The table lists the maximum atomic spin moment and density of states near the Fermi level of 10 point defects in crystals that contain nickel, calculated with LDA in SIESTA 5.4.2. All structures were relaxed with PBEsol before these calculations.

```
crystal    crystal structure                                              defect  max. spin moment of an atom (μB)  DOS within 0.4 eV of the Fermi level (states/eV per atom)
NiO                rock salt                                              25% Li                             0.000                                                        0.8
ZnNi                  P4/mmm                                            12.5% Fe                             2.048                                                        0.5
Fe3CoNiPt               P4mm                                            16.7% Al                             2.746                                                        1.0
NiPd                    P4mm                                            16.7% Ag                             0.717                                                        1.4
YNi5                  P6/mmm                          Sr-doped, cell of 36 atoms                             0.111                                                        1.3
FeNi6Pt               P4/mmm                                            16.7% Au                             2.841                                                        1.1
CoNiO3                   R-3                   Li interstitial, cell of 41 atoms                             0.760                                                        0.6
CoNi2Cu3                P3m1                                            12.5% Ga                             1.483                                                        0.8
Cr3NiSb4               P-3m1                                              25% As                             2.744                                                        0.7
CoNiSi4                 R-3m  Co-on-Si antisite (10-fold site), cell of 24 atoms                             0.536                                                        0.4
```

The largest maximum atomic spin moment in the table belongs to FeNi6Pt with 16.7% Au, at 2.841 μB. The smallest maximum atomic spin moment belongs to NiO with 25% Li, at 0.000 μB. No consistent relation between the density of states near the Fermi level and the maximum atomic spin moment is apparent here.